# A table of crystals that contain zinc with their elastic constant C11, formation energy, basal-plane lattice thermal conductivity at 300 K and mean nearest-neighbour distance

We calculated the elastic constant C11, formation energy, basal-plane lattice thermal conductivity at 300 K and mean nearest-neighbour distance of 10 crystals that contain zinc with PET-OMAD-S in UPET, and the table collects the results.

\begin{tabular}{lrrrrr}
\hline
crystal & structure & C11 (GPa) & formation energy (eV/atom) & basal-plane lattice thermal conductivity at 300 K (W/(m K)) & mean nearest-neighbour distance (Å) \\
\hline
Mg2ZnCd2Te5 & R3m & 60 & -0.55 & 4.6 & 2.7442 \\
Mg2Zn2CdTe5 & I-4m2 & 65 & -0.56 & 6.9 & 2.7039 \\
MgZnTe2 & P-4m2 & 67 & -0.60 & 11.4 & 2.6806 \\
MgZn2Te3 & P3m1 & 71 & -0.53 & 10.6 & 2.6615 \\
Zn2Cd2TeS3 & P3m1 & 76 & -0.55 & 3.0 & 2.4387 \\
CdZnS2 & P3m1 & 94 & -0.70 & 7.4 & 2.3726 \\
Zn5Te2Se3 & R3m & 95 & -0.54 & 10.8 & 2.4752 \\
Zn2AlCuS4 & I-42m & 108 & -0.83 & 14.3 & 2.2814 \\
MgZn2S3 & P3m1 & 111 & -1.01 & 18.4 & 2.3374 \\
CaZn2As2 & P-3m1 & 129 & -0.65 & 4.5 & 2.5982 \\
\hline
\end{tabular}

- Of all entries, CaZn2As2 has the highest elastic constant C11 (129 GPa) and Mg2ZnCd2Te5 has the lowest (60 GPa).
- Comparing any two crystals, the one with the higher elastic constant C11 usually has the smaller mean nearest-neighbour distance.
- CaZn2As2 and CdZnS2 go against this tendency: CaZn2As2 has the higher elastic constant C11 (129 GPa against 94 GPa), yet its mean nearest-neighbour distance, 2.5982 Å, is larger than that of CdZnS2, 2.3726 Å.
- Of the crystals listed, 6 contain tellurium. Their mean elastic constant C11 is 72 GPa, compared with 110 GPa for the others.